We calculated density of states near the Fermi level and formation energy for 8 crystals of space group I4/mmm. The method was PBEsol. The program was VASP. The results are listed below. The mean atomic mass is derived from the formula, not from the calculations.

```json
[
  {"crystal": "NbGe2", "DOS within 0.2 eV of the Fermi level (states/eV per atom)": 0.30, "mean atomic mass (u)": 79.39, "formation energy (eV/atom)": -0.367},
  {"crystal": "NaPd3", "DOS within 0.2 eV of the Fermi level (states/eV per atom)": 1.15, "mean atomic mass (u)": 85.56, "formation energy (eV/atom)": 0.085},
  {"crystal": "BaMnSn2", "DOS within 0.2 eV of the Fermi level (states/eV per atom)": 0.83, "mean atomic mass (u)": 107.42, "formation energy (eV/atom)": -0.190},
  {"crystal": "MoN", "DOS within 0.2 eV of the Fermi level (states/eV per atom)": 0.44, "mean atomic mass (u)": 54.98, "formation energy (eV/atom)": -0.316},
  {"crystal": "CuAuSn", "DOS within 0.2 eV of the Fermi level (states/eV per atom)": 0.30, "mean atomic mass (u)": 126.41, "formation energy (eV/atom)": -0.130},
  {"crystal": "CeNi2Ge2", "DOS within 0.2 eV of the Fermi level (states/eV per atom)": 1.38, "mean atomic mass (u)": 80.55, "formation energy (eV/atom)": -0.693},
  {"crystal": "LaOs2Si2", "DOS within 0.2 eV of the Fermi level (states/eV per atom)": 0.51, "mean atomic mass (u)": 115.11, "formation energy (eV/atom)": -0.714},
  {"crystal": "ZrW2N3", "DOS within 0.2 eV of the Fermi level (states/eV per atom)": 0.51, "mean atomic mass (u)": 83.49, "formation energy (eV/atom)": -0.617}
]
```

Sorting by formation energy gives no clear order in mean atomic mass. The formation energy ranges from -0.714 eV/atom for LaOs2Si2 to 0.085 eV/atom for NaPd3.